Crystals of space group R-3m, maximum zone-centre phonon frequency without LO shift and c-axis thermal expansion coefficient at 300 K

This table holds the calculated maximum zone-centre phonon frequency without LO shift and c-axis thermal expansion coefficient at 300 K of 11 crystals of space group R-3m. The calculations were done in UPET at the PET-OMAD-S level.

| crystal | max. phonon at Γ, no LO shift (cm⁻¹) | c-axis thermal expansion coefficient at 300 K (×10⁻⁶/K) |
|---|---|---|
| NaYSe2 | 214 | 59.90 |
| Sr2PI | 217 | 40.08 |
| LiYSe2 | 277 | 36.67 |
| RbBiS2 | 247 | 33.10 |
| RbScSe2 | 270 | 26.11 |
| NaScSe2 | 279 | 20.90 |
| Cu | 227 | 16.95 |
| Ca2NCl | 425 | 16.15 |
| NaSbN2 | 561 | 13.94 |
| KYSe2 | 211 | 6.43 |
| LuTlSe2 | 150 | -3.23 |

The c-axis thermal expansion coefficient at 300 K is largest for NaYSe2 (59.90 ×10⁻⁶/K) and smallest for LuTlSe2 (-3.23 ×10⁻⁶/K). If you sort the crystals by c-axis thermal expansion coefficient at 300 K, the maximum zone-centre phonon frequency without LO shift does not rise or fall in any clear pattern. Stepping down the group in LiYSe2 36.67 ×10⁻⁶/K, NaYSe2 59.90 ×10⁻⁶/K, KYSe2 6.43 ×10⁻⁶/K, the c-axis thermal expansion coefficient at 300 K goes up at some steps and down at others.